Computed change in volume per atom, substitution energy, density of states near the Fermi level and distance to the site's neighbours for point defects in crystals that contain molybdenum

Each row holds one of 7 point defects in crystals that contain molybdenum, together with its change in volume per atom, substitution energy, density of states near the Fermi level and distance to the site's neighbours. The values come from r2SCAN+rVV10 calculations run in the unnamed plane-wave code.

| crystal | crystal structure | defect | change in volume (%) | substitution energy (eV) | DOS within 0.4 eV of the Fermi level (states/eV per atom) | mean distance to neighbours (Å) |
|---|---|---|---|---|---|---|
| MoSi2 | I4/mmm | Cr-doped, cell of 27 atoms | -1.258 | 0.87 | 0.096 | 2.5600 |
| MoN | P6_3mc | V-doped, cell of 32 atoms | -0.804 | -1.33 | 0.393 | 2.1156 |
| TaMoS4 | P-6m2 | W-doped, +1% biaxial strain in the (0001) plane, cell of 24 atoms | 0.028 | 0.21 | 0.321 | 2.4189 |
| Al5Mo | R-3c | As-doped, cell of 48 atoms | 0.269 | 1.20 | 0.274 | 2.7927 |
| TiNb2Mo3 | P4/mmm | Hf-doped, cell of 24 atoms | 0.636 | 0.45 | 1.074 | 2.8049 |
| NbMoS4 | Cm | Bi-doped, cell of 36 atoms | 1.554 | 2.05 | 0.376 | 2.9979 |
| ReMo3S8 | Pmm2 | Bi-doped, cell of 24 atoms | 4.915 | 6.04 | 0.363 | 2.6151 |

At the top end of the substitution energy range stands Bi-doped ReMo3S8 with 6.04 eV. The bottom end is V-doped MoN with -1.33 eV. As a tendency, substitution energy and change in volume per atom rise together. Entries with a higher substitution energy generally show a larger change in volume per atom. Against this tendency, Cr-doped MoSi2 has a higher substitution energy than W-doped TaMoS4 (0.87 eV against 0.21 eV) but a smaller change in volume per atom (-1.258 % against 0.028 %). For the crystals that contain sulfur, 3 in number, the mean substitution energy is 2.77 eV. The rest come to 0.30 eV.

Neutral defects only are considered here. Their energies count atoms as exchanged with the pure elements.